## Crystals of space group P4/mmm that contain carbon: lattice parameter a, Poisson's ratio and density

For 13 crystals of space group P4/mmm that contain carbon, the lattice parameter a, Poisson's ratio and density were calculated with PET-MAD-S 1.6 using UPET 0.3.1. The results are given below.

| crystal | a (Å) | Poisson's ratio | density (g/cm³) |
|---|---|---|---|
| HfTiC2 | 3.188 | 0.1858 | 9.09 |
| HfTi3C4 | 3.136 | 0.1966 | 7.08 |
| ZrHfCN | 3.271 | 0.1973 | 9.94 |
| ZrNbC2 | 3.247 | 0.2221 | 7.15 |
| TiNbCN | 3.101 | 0.2345 | 6.59 |
| ZrTaCN | 3.196 | 0.2353 | 10.60 |
| TiTaCN | 3.087 | 0.2485 | 10.18 |
| TiVCN | 2.964 | 0.2503 | 5.56 |
| HfNbCN | 3.177 | 0.2515 | 10.75 |
| TaNbC2 | 3.165 | 0.2602 | 11.04 |
| ZrMoC2 | 3.207 | 0.2879 | 7.59 |
| TaNbCN | 3.143 | 0.2952 | 11.32 |
| V2PC | 3.200 | 0.2995 | 5.22 |

The Poisson's ratio ranges from 0.1858 for HfTiC2 to 0.2995 for V2PC. Sorting by the Poisson's ratio does not bring the density into any recognizable order. The 4 crystals that contain hafnium have a mean Poisson's ratio of 0.2078, the others one of 0.2593.